We calculated the mean nearest-neighbour distance and density of 10 crystals of space group P6_3/mmc that contain gallium with PET-MAD-S 1.6, running UPET 0.3.1, and the values are set out in the table below. The column with the mean atomic mass did not come from the calculations but from the formulas.

| crystal | mean atomic mass (u) | mean nearest-neighbour distance (Å) | density (g/cm³) |
|---|---|---|---|
| Li2MgGa | 27.0 | 2.68 | 2.37 |
| Li2Ga | 27.9 | 2.63 | 2.92 |
| Sc2GaN3 | 33.6 | 2.09 | 4.43 |
| Cr2GaC | 46.4 | 2.13 | 7.10 |
| GaAgO2 | 52.4 | 2.02 | 7.26 |
| Ti3Ga | 53.3 | 2.79 | 5.45 |
| Ti2Ga | 55.2 | 2.64 | 5.73 |
| CaGa2 | 59.8 | 2.76 | 4.69 |
| GaAuO2 | 74.7 | 2.02 | 10.30 |
| Ga2Mo | 78.5 | 2.50 | 7.91 |

The highest density in the table was that of GaAuO2, 10.30 g/cm³, and the lowest was that of Li2MgGa, 2.37 g/cm³. Where the density was higher, the mean atomic mass was mostly higher too.

An exception was found in Cr2GaC and CaGa2. Although the density was higher for Cr2GaC (7.10 g/cm³) than for CaGa2 (4.69 g/cm³), the mean atomic mass of Cr2GaC was lower: 46.4 u against 59.8 u. The heavier atoms of CaGa2 did not make it the denser crystal. Its volume per atom was 21.200 Å³, while that of Cr2GaC was 10.855 Å³, and this difference in volume more than made up for the difference in mass.